Mean nearest-neighbour distance, maximum zone-centre phonon frequency without LO shift and elastic constant C44 of crystals of three elements from calculation

This table holds calculated values, not measured ones: the mean nearest-neighbour distance, maximum zone-centre phonon frequency without LO shift and elastic constant C44 of 17 crystals of three elements, obtained with PBEsol in Quantum ESPRESSO.

```
crystal                    mean nearest-neighbour distance (Å)  max. phonon at Γ, no LO shift (cm⁻¹)  C44 (GPa)
Li3NbS4 (P-43m)                                          2.358                                   484          3
Cd3SnSe4 (P4/mmm)                                        2.801                                   162         24
ZnBeTe2 (P3m1)                                           2.486                                   466         25
LiGaF4 (P-43m)                                           1.802                                   619         27
SrClF (P4/nmm)                                           2.666                                   309         28
CaCO3 (R-3c)                                             1.503                                  1432         34
Ti3InN (Pm-3m)                                           2.246                                   599         50
Al2AsP (R-3m)                                            2.548                                   324         58
VAlC2 (P6_3mc)                                           1.900                                   846         66
MgTiO3 (cubic perovskite)                                2.056                                   639         75
LiGa2Ru (Heusler)                                        2.590                                   406         95
HfAl2Ru (F-43m)                                          2.723                                   336        100
Al2PtRh (P4/mmm)                                         2.605                                   390        101
TiPdSi (P-62m)                                           2.498                                   377        113
Al2InN3 (I-4m2)                                          1.947                                   716        123
TiAl2Co (P4/mmm)                                         2.533                                   362        132
Zr2CN (P4/mmm)                                           2.305                                   523        164
```

Knowing the elastic constant C44 of a crystal in this table tells me little about its maximum zone-centre phonon frequency without LO shift. I find the highest elastic constant C44 for Zr2CN, 164 GPa, and the lowest for Li3NbS4, 3 GPa. The mean elastic constant C44 is 112 GPa for the 3 crystals that contain nitrogen and 63 GPa for all other crystals here.